Here are 10 crystals of space group P-4m2 that contain platinum, with their elastic constant C33, lattice parameter a, Young's modulus and Debye temperature as calculated with MACE-MPA-0 using MACE 0.3.16.

```
crystal	C33 (GPa)	a (Å)	Young's modulus (GPa)	elastic Debye temperature (K)
Co3Ni3PtW	318	3.623	286.15	430.4
Fe3Co2Pt7	344	3.835	270.53	348.5
TiFeNi3Pt3	324	3.781	256.29	379.3
FeCo3Pt4	321	3.805	249.20	345.1
CrFeNi3Pt3	327	3.748	241.55	366.2
MnFeNi3Pt3	311	3.751	240.27	364.9
Ti2MnAl2FePt2	194	4.272	162.09	346.6
GaIn3Pt2	110	4.512	61.01	176.9
Pt2NCl	233	3.167	49.56	166.0
Pt2IN	139	3.448	49.23	156.4
```

No clear pattern links Young's modulus and lattice parameter a among these crystals. Looking at lattice parameter a alone, GaIn3Pt2 leads with 4.512 Å, and Pt2NCl trails with 3.167 Å.

A word of caution: calculations like these do not show that each crystal can be made, and some have never existed outside of paper.